# Volume per atom and band gap computed for crystals that contain beryllium

The table lists volume per atom and band gap for 8 crystals that contain beryllium, calculated with r2SCAN in VASP 6.6.1.

| crystal | structure | volume per atom (Å³) | band gap (eV) |
|---|---|---|---|
| BeCd2SeS2 | P3m1 | 22.66 | 1.411 |
| ZrBe5 | P6/mmm | 10.40 | 0.000 |
| BeAl2C2 | P-3m1 | 9.85 | 1.354 |
| ZnBePbSe3 | P3m1 | 24.94 | 0.421 |
| NaBeBi | P6_3/mmc | 24.64 | 1.087 |
| BeAgPt2 | Heusler | 14.22 | 0.000 |
| K4BeAsP | R3m | 33.28 | 1.419 |
| BeSO4 | I-4 | 11.55 | 7.929 |

The largest volume per atom belongs to K4BeAsP, at 33.28 Å³. The smallest volume per atom belongs to BeAl2C2, at 9.85 Å³. Volume per atom and band gap show no clear relation in this table.